For 8 crystals with the half-Heusler structure that contain silicon, we calculated the elastic constant C12, elastic constant C11, shear modulus and Poisson's ratio with r2SCAN in VASP 6.6.1, and the results are collected below.

| crystal | C12 (GPa) | C11 (GPa) | shear modulus (GPa) | Poisson's ratio |
|---|---|---|---|---|
| NbCoSi | 127.11 | 366.42 | 118 | 0.2605 |
| CoPtSi | 139.82 | 383.97 | 83 | 0.3332 |
| NiRuSi | 199.72 | 223.34 | 6 | 0.4853 |
| HfPdSi | 129.19 | 218.20 | 67 | 0.3161 |
| VNiSi | 155.25 | 261.92 | 64 | 0.3490 |
| PtIrSi | 144.23 | 491.14 | 100 | 0.3302 |
| PtRhSi | 130.26 | 438.24 | 85 | 0.3375 |
| HfNiSi | 101.74 | 299.17 | 99 | 0.2542 |

NbCoSi has the highest shear modulus in the table, at 118 GPa, while NiRuSi has the lowest shear modulus, at 6 GPa. Broadly speaking, crystals whose Poisson's ratio is higher mostly have a lower shear modulus. This does not hold for PtRhSi and HfPdSi. The Poisson's ratio of PtRhSi is higher (0.3375 against 0.3161), but its shear modulus of 85 GPa is higher than the 67 GPa of HfPdSi. The mean shear modulus is 56 GPa for the 3 crystals that contain nickel and 91 GPa for all the others.